The degree of spin polarisation near the Fermi level and net spin moment per atom given here for 8 crystals of three elements were calculated, with LDA as the method and Quantum ESPRESSO as the code. Before these calculations, the structures had been relaxed with PBE+D3(BJ).

```
crystal,degree of spin polarisation (%),net moment per atom (μB)
YMoSe3 (P3m1),0.5,0.036
TiPS3 (R-3),10.3,0.087
VSbS4 (P-6m2),17.1,0.068
VWSe4 (P-6m2),20.6,0.121
VSnSe4 (P-3m1),61.4,0.180
CrNiO4 (C2/m),63.0,0.321
TiVI6 (P-31m),65.9,0.294
ZrVO4 (P-3m1),99.9,0.167
```

The highest degree of spin polarisation near the Fermi level belongs to ZrVO4, at 99.9 %. The lowest belongs to YMoSe3, at 0.5 %. As a rule, the net spin moment per atom tends to be larger where the degree of spin polarisation near the Fermi level is higher. Against the tendency, the net spin moment per atom of ZrVO4 is smaller than that of CrNiO4 (0.167 μB against 0.321 μB), even though ZrVO4 has the higher degree of spin polarisation near the Fermi level (99.9 % against 63.0 %).